### Lattice parameter a and transverse speed of sound for crystals of space group P-42m: calculated values

The table below gives the lattice parameter a and transverse speed of sound of 8 crystals of space group P-42m, as calculated with PBEsol in GPAW 26.7.0.

| crystal | a (Å) | transverse speed of sound (km/s) |
|---|---|---|
| Hg4TeSe2S | 6.1861 | 1.3 |
| ZnIn2S4 | 5.5171 | 2.3 |
| Li2HgI4 | 6.3409 | 1.0 |
| Cd4TeSe2S | 6.1069 | 1.7 |
| Cd4Te2SeS | 6.2167 | 1.6 |
| Ga5CuS8 | 5.1929 | 2.7 |
| ZnIn2Se4 | 5.7333 | 1.9 |
| Li2VCuS4 | 5.9350 | 1.9 |

The lattice parameter a and the transverse speed of sound broadly run in opposite directions: the crystals with a larger lattice parameter a mostly have a lower transverse speed of sound. An exception is seen with Cd4Te2SeS and Hg4TeSe2S: Cd4Te2SeS has the larger lattice parameter a (6.2167 Å against 6.1861 Å), yet its transverse speed of sound (1.6 km/s) is higher than that of Hg4TeSe2S (1.3 km/s). The highest transverse speed of sound in the table is found for Ga5CuS8 (2.7 km/s), and the lowest for Li2HgI4 (1.0 km/s).